### Values of volume per atom, band gap and density for crystals of space group R3m

This table lists the volume per atom, band gap and density of 11 crystals of space group R3m, calculated with MS2 in GPAW. The mean atomic mass is taken from the formula rather than from the calculations.

```
crystal   volume per atom (Å³)  mean atomic mass (u)  band gap (eV)  density (g/cm³)
Hg2TeSe                 31.840                151.94           0.00            7.924
GaInSb2                 31.371                107.02           0.00            5.665
Zn2TeSe                 25.209                 84.33           0.89            5.555
Ge4TeSe3                23.203                 81.88           0.16            5.860
KNbSe3                  27.194                 73.78           0.25            4.505
AlInP2                  22.944                 50.94           1.67            3.687
KNbS3                   23.693                 45.64           0.65            3.199
CsClO3                  20.143                 43.27           5.78            3.567
GaAlP2                  20.616                 39.66           1.94            3.195
KNbO3                   12.950                 36.00           2.66            4.616
RbClO3                  17.864                 33.78           5.69            3.140
```

- The volume per atom ranges from 12.950 Å³ for KNbO3 up to 31.840 Å³ for Hg2TeSe.
- On the whole, a higher mean atomic mass goes along with a larger volume per atom in this table.
- Zn2TeSe doesn't follow this tendency: its mean atomic mass is higher than that of KNbSe3 (84.33 u against 73.78 u), yet its volume per atom is smaller (25.209 Å³ against 27.194 Å³).